For 12 crystals of space group P-4m2, the density, band gap and volume per atom below were computed with optB88-vdW using CP2K. The mean atomic mass is not a calculated result but follows from the formula.

```json
[
  {"crystal": "AlBP2", "mean atomic mass (u)": 25, "density (g/cm³)": 2.573, "band gap (eV)": 1.01, "volume per atom (Å³)": 16.1},
  {"crystal": "Si3Ge", "mean atomic mass (u)": 39, "density (g/cm³)": 3.069, "band gap (eV)": 0.51, "volume per atom (Å³)": 21.2},
  {"crystal": "AlBN2", "mean atomic mass (u)": 16, "density (g/cm³)": 3.347, "band gap (eV)": 3.30, "volume per atom (Å³)": 8.2},
  {"crystal": "Si3Sn", "mean atomic mass (u)": 51, "density (g/cm³)": 3.510, "band gap (eV)": 0.49, "volume per atom (Å³)": 24.0},
  {"crystal": "Si2GeC", "mean atomic mass (u)": 35, "density (g/cm³)": 3.773, "band gap (eV)": 0.00, "volume per atom (Å³)": 15.5},
  {"crystal": "AlBAs2", "mean atomic mass (u)": 47, "density (g/cm³)": 4.165, "band gap (eV)": 0.71, "volume per atom (Å³)": 18.7},
  {"crystal": "ZnSnP2", "mean atomic mass (u)": 62, "density (g/cm³)": 4.331, "band gap (eV)": 0.37, "volume per atom (Å³)": 23.6},
  {"crystal": "Ca3LaGe8", "mean atomic mass (u)": 70, "density (g/cm³)": 4.652, "band gap (eV)": 0.00, "volume per atom (Å³)": 25.0},
  {"crystal": "ZnSnSb2", "mean atomic mass (u)": 107, "density (g/cm³)": 5.320, "band gap (eV)": 0.00, "volume per atom (Å³)": 33.4},
  {"crystal": "InAlN2", "mean atomic mass (u)": 42, "density (g/cm³)": 5.369, "band gap (eV)": 1.05, "volume per atom (Å³)": 13.1},
  {"crystal": "TaSiC2", "mean atomic mass (u)": 58, "density (g/cm³)": 7.752, "band gap (eV)": 0.00, "volume per atom (Å³)": 12.5},
  {"crystal": "GePb2C", "mean atomic mass (u)": 125, "density (g/cm³)": 7.861, "band gap (eV)": 0.00, "volume per atom (Å³)": 26.4}
]
```

Crystals with a higher mean atomic mass mostly have a smaller band gap. Si3Sn goes against this: its mean atomic mass is higher than that of Si2GeC (51 u against 35 u), yet its band gap is larger (0.49 eV against 0.00 eV). Averaged over the 3 crystals that contain boron, the band gap is 1.67 eV, against 0.27 eV for the remainder.